## Crystals that contain oxygen: density and volume per atom

I run PET-OMat-S calculations in UPET 0.3.1 for 10 crystals that contain oxygen, and the table shows the resulting density and volume per atom. Unlike the other columns, the mean atomic mass follows directly from the formula.

\begin{tabular}{lrrr}
\hline
crystal & mean atomic mass (u) & density (g/cm³) & volume per atom (Å³) \\
\hline
BaCeO3 (Pnma) & 65 & 6.16 & 17.53 \\
HfSnSO2 (P4/mmm) & 72 & 6.88 & 17.45 \\
CdO (zinc blende) & 64 & 6.24 & 17.09 \\
SiGeO4 (C222\_1) & 27 & 2.97 & 15.34 \\
YPO4 (P6\_222) & 31 & 3.51 & 14.48 \\
LaMgTlMoO6 (F-43m) & 56 & 7.19 & 12.91 \\
Ta3O7F (Cmmm) & 61 & 8.22 & 12.38 \\
HfIrMo2O8 (C2/m) & 58 & 8.01 & 11.93 \\
OsO2 (rutile) & 74 & 11.23 & 10.95 \\
NbVO4 (C2/c) & 35 & 5.37 & 10.70 \\
\hline
\end{tabular}

OsO2 has the highest density in the table, 11.23 g/cm³, and SiGeO4 the lowest, 2.97 g/cm³. As a rule, though not a strict one, a crystal with a higher mean atomic mass also has a higher density. BaCeO3 and LaMgTlMoO6 go against this: BaCeO3 has the higher mean atomic mass (65 u against 56 u), yet its density is lower, 6.16 g/cm³ against 7.19 g/cm³. Even with its heavier atoms, BaCeO3 has the lower density. Each atom takes up 17.53 Å³, compared with 12.91 Å³ in LaMgTlMoO6, and that settles it.

Whether all of these crystals can be made is not something these calculations show, and some exist only on paper.